Listed below are 9 crystals that contain oxygen. Their static permittivity, density and refractive index were calculated in VASP with PBE.

```
crystal           static relative permittivity  density (g/cm³)  long-wavelength refractive index
BPO4 (I-4)                                 4.9             2.66                               1.6
NaLi7O4 (P-43m)                            9.4             2.06                               1.7
AlBO3 (R-3c)                               8.8             3.50                               1.8
Li8HfO6 (R-3)                             13.6             4.06                               1.8
YbO (rock salt)                           17.6            11.83                               2.0
Ca2ZrTiO6 (Pmm2)                          24.6             3.81                               2.1
MgGeSn2O6 (R3)                            25.4             5.63                               2.3
LiNbTeO6 (R3)                             29.9             5.08                               2.3
Sr2TiPbO6 (Amm2)                          48.3             6.04                               2.3
```

Mostly, a crystal with a higher refractive index also has a higher density. LiNbTeO6 and YbO go against this. LiNbTeO6 has the higher refractive index (2.3 against 2.0) but a lower density (5.08 g/cm³ against 11.83 g/cm³). The highest density belongs to YbO at 11.83 g/cm³, the lowest density to NaLi7O4 at 2.06 g/cm³.